# Table of defect formation energy and density of states near the Fermi level for point defects in crystals that contain antimony

For 8 point defects in crystals that contain antimony, we calculated the defect formation energy and density of states near the Fermi level with r2SCAN in the unnamed plane-wave code, and the results are collected below.

| crystal | crystal structure | defect | defect formation energy (eV) | DOS within 0.4 eV of the Fermi level (states/eV per atom) |
|---|---|---|---|---|
| ZrHfSbAs | P6_3mc | Sb-on-As antisite, cell of 32 atoms | 1.6 | 0.3 |
| Ta2AgSb3 | P-4m2 | Sb vacancy (5-fold site), cell of 23 atoms | 3.5 | 0.6 |
| PtSb2 | Pa-3 | N interstitial, cell of 25 atoms | 3.7 | 0.2 |
| Nb6BiSb | Pm-3 | Nb-on-Sb antisite, cell of 32 atoms | 1.5 | 0.6 |
| Y8SbAs3Te4 | R-3m | Sb-on-As antisite, cell of 32 atoms | 1.0 | 0.4 |
| La5Sb3 | P6_3/mcm | Sb vacancy, cell of 31 atoms | 4.4 | 1.0 |
| Ca2AgAuSb4 | P-4m2 | Ca-on-Sb antisite (site 1 of 3), cell of 32 atoms | -0.8 | 0.5 |
| NiSb | NiAs type | Sb vacancy, cell of 47 atoms | 2.1 | 0.5 |

The Sb vacancy in La5Sb3 has the highest defect formation energy in the table, at 4.4 eV, while the Ca-on-Sb antisite in Ca2AgAuSb4 has the lowest defect formation energy, at -0.8 eV. Across these crystals, the defect formation energy and the density of states near the Fermi level do not appear to be related in any obvious way. The defects carry no charge, and atoms are exchanged with the pure elements when computing their energies.